The table holds calculated formation energy and mean nearest-neighbour distance for 9 crystals that contain titanium. All runs used r2SCAN in GPAW 26.7.0.

```
crystal	structure	formation energy (eV/atom)	mean nearest-neighbour distance (Å)
TiAlCu2	Heusler	-0.3413	2.594
ZrTi3Pd4Sn4	P-43m	-0.6908	2.682
Ti2SiGe	Pmn2_1	-0.7035	2.520
Ti3VSi4	Pm	-0.6939	2.458
Ti3TaSi4Ge4	C2	-0.4234	2.549
TiAlAgTe4	I-4	-0.4790	2.649
HfTiNb2Si8	Cm	-0.4656	2.513
Ti2TaAl6	C222	-0.1260	2.709
La2HfTiO7	Imma	-3.7017	2.094
```

For mean nearest-neighbour distance, the range runs from 2.094 Å for La2HfTiO7 up to 2.709 Å for Ti2TaAl6. As a rule, the formation energy is higher where the mean nearest-neighbour distance is larger, with some exceptions. I note an exception in ZrTi3Pd4Sn4 and Ti3TaSi4Ge4. The mean nearest-neighbour distance is 2.682 Å for ZrTi3Pd4Sn4 and 2.549 Å for Ti3TaSi4Ge4, and the formation energy is −0.6908 eV/atom and −0.4234 eV/atom, so the formation energy of ZrTi3Pd4Sn4 is lower.